For this screening we calculated the density of states near the Fermi level and substitution energy of 8 cobalt-doped crystals using PBEsol as implemented in the unnamed plane-wave code, and the results are collected in the table.

| crystal | crystal structure | defect | DOS within 0.4 eV of the Fermi level (states/eV per atom) | substitution energy (eV) |
|---|---|---|---|---|
| NbN | WC type | Co-doped, cell of 36 atoms | 0.210 | 3.502 |
| Rh3Si2 | P-3m1 | Co-doped, cell of 30 atoms | 0.253 | 0.768 |
| BaPtSi3 | I4mm | Co-doped, cell of 25 atoms | 0.333 | 1.379 |
| Ti2AlN | P6_3/mmc | Co-doped, cell of 32 atoms | 0.487 | 1.343 |
| LaGa2PtIr | Cmme | Co-doped, cell of 30 atoms | 0.550 | 1.642 |
| Fe11Si5 | Pm-3m | Co-doped, cell of 32 atoms | 0.757 | -0.139 |
| Hf2Mn | Fd-3m | Co-doped, cell of 24 atoms | 0.910 | -0.505 |
| Ru | fcc | Co-doped, cell of 27 atoms | 1.033 | 0.266 |

The substitution energy and the density of states near the Fermi level pull in opposite directions. A higher substitution energy usually means a lower density of states near the Fermi level. Not every crystal fits, though. Co-doped LaGa2PtIr has a substitution energy of 1.642 eV against 0.768 eV for Co-doped Rh3Si2, but its density of states near the Fermi level, at 0.550 states/eV per atom, is higher than the 0.253 states/eV per atom of Co-doped Rh3Si2. All defects here are neutral. Their energies are for atoms exchanged with the pure elements.